Results for crystals that contain indium: band gaps

We calculate the band gaps of 13 crystals that contain indium with LDA, using Quantum ESPRESSO 7.5, and collect the values in the table below. A relaxation with PBEsol precedes these calculations and supplies the crystal structures. The calculations do not produce the mean atomic mass. It comes directly from the chemical formula.

| crystal | structure | band gap (eV) | mean atomic mass (u) |
|---|---|---|---|
| Al4InBN6 | P3m1 | 1.23 | 26.5 |
| MnIn4FeO8 | F-43m | 0.00 | 49.9 |
| In3Au3Sb2N2 | P4mm | 0.00 | 120.7 |
| AlIn2SbP2 | Imm2 | 0.22 | 73.4 |
| YIn2N3 | P-3m1 | 0.94 | 60.1 |
| Al4GaInN6 | P3m1 | 1.45 | 31.4 |
| In3AgSb2Te2 | P-4m2 | 0.00 | 118.9 |
| Sr3TaIn3Si2O14 | P321 | 2.88 | 46.5 |
| ZnIn4CdO8 | F-43m | 1.04 | 54.6 |
| GaIn4N5 | R3m | 0.00 | 59.9 |
| CrIn2O6 | P-31m | 0.50 | 42.0 |
| InAgO | Cmme | 0.00 | 79.6 |
| ScInSi2O7 | C2 | 3.52 | 29.8 |

In general, the band gap falls as the mean atomic mass rises, although not in every case. AlIn2SbP2 departs from this tendency: its mean atomic mass is higher than that of MnIn4FeO8 (73.4 u against 49.9 u), yet its band gap is larger (0.22 eV against 0.00 eV). Averaged over the 3 crystals that contain antimony, the band gap is 0.07 eV, compared with 1.16 eV for the rest.